### Calculated Fermi velocity, density of states near the Fermi level and density of crystals that contain aluminium

All values in the table are calculated. They cover the Fermi velocity, density of states near the Fermi level and density of 14 crystals that contain aluminium and come from r2SCAN runs in VASP.

```
crystal      structure  mean Fermi velocity (×10⁵ m/s)  DOS within 0.2 eV of the Fermi level (states/eV per atom)  density (g/cm³)
AlCuAg            I4mm                          11.488                                                       0.21             7.67
AlWAsC            P3m1                           6.367                                                       0.54             7.71
AlAgGe    half-Heusler                           7.920                                                       0.19             5.94
Al2Ga        CdI2 type                          14.168                                                       0.36             4.22
AlSnAsSe        P4/mmm                          10.359                                                       0.23             5.54
Al2Pt           I4/mmm                           9.878                                                       0.23             9.21
TiAlCoPt          Pmmm                           3.004                                                       0.72             9.98
TiAlCoCu          Pmm2                           3.306                                                       0.71             6.32
TiAlCoCu          P4mm                           3.092                                                       0.64             6.41
SrAlSi           P-6m2                           6.009                                                       0.39             3.17
Al2Ni            P-3m1                           6.265                                                       0.37             4.64
ScAlAu    half-Heusler                           2.524                                                       1.14             7.13
Al2Cu           P4/mmm                          10.884                                                       0.26             4.10
AlFe2W         Heusler                           1.979                                                       0.69            10.86
```

Of these crystals, Al2Ga has the highest Fermi velocity, at 14.168 ×10⁵ m/s, whilst AlFe2W has the lowest Fermi velocity, at 1.979 ×10⁵ m/s. The density of states near the Fermi level generally runs against the Fermi velocity: where one is higher, the other is usually lower. Compare Al2Ga and AlAgGe: 14.168 ×10⁵ m/s against 7.920 ×10⁵ m/s for the Fermi velocity, but 0.36 states/eV per atom against 0.19 states/eV per atom for the density of states near the Fermi level, so the density of states near the Fermi level of Al2Ga is higher despite its higher Fermi velocity. Splitting the table, the 3 crystals that contain cobalt give a mean Fermi velocity of 3.134 ×10⁵ m/s, the remainder 7.986 ×10⁵ m/s.